## Crystals that contain niobium: density, mean nearest-neighbour distance and formation energy

This table gives calculated density, mean nearest-neighbour distance and formation energy for 14 crystals that contain niobium. The method is PET-OMat-S, and the calculations were done in UPET. The mean atomic mass is given for reference. It is derived from the formula, not computed.

```
crystal	structure	density (g/cm³)	mean nearest-neighbour distance (Å)	mean atomic mass (u)	formation energy (eV/atom)
ZrNb5	P2/m	8.11	2.800	93	0.0402
TiTa8NbMo2	P-1	13.89	2.769	148	-0.0490
Nb2Mo3	R-3m	9.42	2.760	95	-0.0936
Zr2NbRu3Si3	Amm2	7.80	2.565	74	-0.8359
TaNb2P3	Imm2	7.91	2.543	77	-0.9636
Ta4Nb4P7C	Imm2	8.81	2.460	83	-0.8088
Hf6NbC4N3	R3m	12.31	2.271	90	-1.2603
Hf4Nb2C3N3	Pm	11.45	2.236	81	-1.2856
TaNb2N3	Amm2	10.23	2.235	68	-1.1660
TiNb3CN3	P4/mmm	7.29	2.212	48	-0.9962
TiNbC2	Imma	6.31	2.202	41	-0.7295
HfNb7N8	P2/m	8.74	2.191	59	-1.0532
TiNb2CN2	I4/mmm	6.96	2.139	46	-1.0260
NbVCrN3	P-62m	6.54	1.944	40	-0.8489
```

The density is highest for TiTa8NbMo2, at 13.89 g/cm³, and lowest for TiNbC2, at 6.31 g/cm³. Where the density is higher, the mean atomic mass is mostly higher too. Not every crystal fits. TaNb2N3 has the higher density (10.23 g/cm³, against 8.11 g/cm³ for ZrNb5) but the lower mean atomic mass (68 u, against 93 u). The volume per atom explains the difference. For ZrNb5 it is 18.977 Å³, for TaNb2N3 it is 11.062 Å³. That is enough to make ZrNb5 the less dense crystal, even with its heavier atoms. Hf6NbC4N3 and Nb2Mo3 also go against the tendency. Hf6NbC4N3 has the higher density (12.31 g/cm³ against 9.42 g/cm³), yet its mean atomic mass is lower than that of Nb2Mo3: 90 u against 95 u. Nb2Mo3 has the heavier atoms, yet it is the less dense of the two. The reason is that its atoms take up more room: 16.699 Å³ per atom against 12.080 Å³ for Hf6NbC4N3.